Crystals of space group R-3: shear modulus, transverse speed of sound, maximum zone-centre phonon frequency without LO shift and Poisson's ratio

This table covers 12 crystals of space group R-3. For each crystal it gives the shear modulus, transverse speed of sound, maximum zone-centre phonon frequency without LO shift and Poisson's ratio. The values come from calculations with MACE-MPA-0, run in MACE.

```
crystal    shear modulus (GPa)  transverse speed of sound (km/s)  max. phonon at Γ, no LO shift (cm⁻¹)  Poisson's ratio
ZrCdO3                   38.65                             2.534                                594.58             0.37
MgGeS3                   24.10                             2.697                                325.96             0.34
CaLa2SiO6                50.09                             2.930                                677.12             0.34
ZrCoO3                   57.67                             3.254                                619.35             0.34
LaScB2O6                 46.88                             3.359                               1180.35             0.34
Ca2LaIrO6                46.45                             2.815                                639.06             0.33
InCu3S3                  23.73                             2.125                                265.46             0.31
Y6MoO12                  60.39                             3.426                                726.69             0.31
La4Hf3O12                72.62                             2.987                                717.71             0.29
Y2ScAlO6                 75.01                             3.908                                679.23             0.28
ScAlGa2O6                90.87                             4.330                                653.69             0.26
ScAlBi2O6                65.22                             2.925                                641.78             0.23
```

The highest maximum zone-centre phonon frequency without LO shift belongs to LaScB2O6. The lowest maximum zone-centre phonon frequency without LO shift belongs to InCu3S3. The table shows a tendency. The transverse speed of sound mostly grows with the maximum zone-centre phonon frequency without LO shift. LaScB2O6 and ScAlGa2O6 form an exception. LaScB2O6 has the higher maximum zone-centre phonon frequency without LO shift of the two, with 1180.35 cm⁻¹ against 653.69 cm⁻¹. Its transverse speed of sound, however, is lower, with 3.359 km/s against 4.330 km/s. The tendency also fails for CaLa2SiO6 and ZrCoO3. Here CaLa2SiO6 has a higher maximum zone-centre phonon frequency without LO shift (677.12 cm⁻¹ versus 619.35 cm⁻¹). Its transverse speed of sound, however, is lower (2.930 km/s versus 3.254 km/s). 4 crystals in the table contain lanthanum. Their mean maximum zone-centre phonon frequency without LO shift is 803.56 cm⁻¹. The mean for the other crystals is 563.34 cm⁻¹. Compare ScAlGa2O6 with ScAlBi2O6. Their maximum zone-centre phonon frequency without LO shift is close, at 653.69 cm⁻¹ and 641.78 cm⁻¹. Their transverse speed of sound is clearly different, at 4.330 km/s and 2.925 km/s.